**Surface energy and work function for a set of films that contain silicon**

Using PBEsol in GPAW 26.7.0, we obtain the surface energy and work function of 15 films that contain silicon. The table below lists the results.

```
crystal	crystal structure	film	surface energy (J/m²)	work function (eV)
Si2Ge2SnC(100)	I-4m2	5.5 Å	0.7	4.9
Ba2Si3Ge(010)	Imm2	9.4 Å	0.8	2.9
CaSi2(11-20)	CdI2 type	3.9 Å	0.9	4.1
TiPtSi2(100)	Pmn2_1	4.0 Å	1.4	4.6
Si3C(110)	Imm2	9.7 Å	1.5	4.6
Hf2SiSn(010)	P2_1/m	7.8 Å	1.6	3.9
NiPtSiGe(100)	Pmn2_1	7.0 Å	1.7	4.8
ZrNiSi2(100)	Pmn2_1	3.9 Å	1.7	4.4
YTaBe2Si2(11-20)	P-3m1	7.4 Å	1.8	4.2
Pt2Si(100)	I4/mmm	11.8 Å	1.8	5.3
ZrPtSi(110)	half-Heusler	4.3 Å	2.1	3.5
PdIrSi2(100)	Pmn2_1	8.7 Å	2.1	4.9
VW3Si6Ge2(100)	C2/m	7.9 Å	2.3	4.4
HfPdSi(001)	Pnma	15.0 Å	2.6	3.9
BeCo2Si(110)	Heusler	5.6 Å	3.0	4.8
```

The work function is largest for Pt2Si(100), at 5.3 eV, and smallest for Ba2Si3Ge(010), at 2.9 eV. The table shows no clear relation between the surface energy and the work function.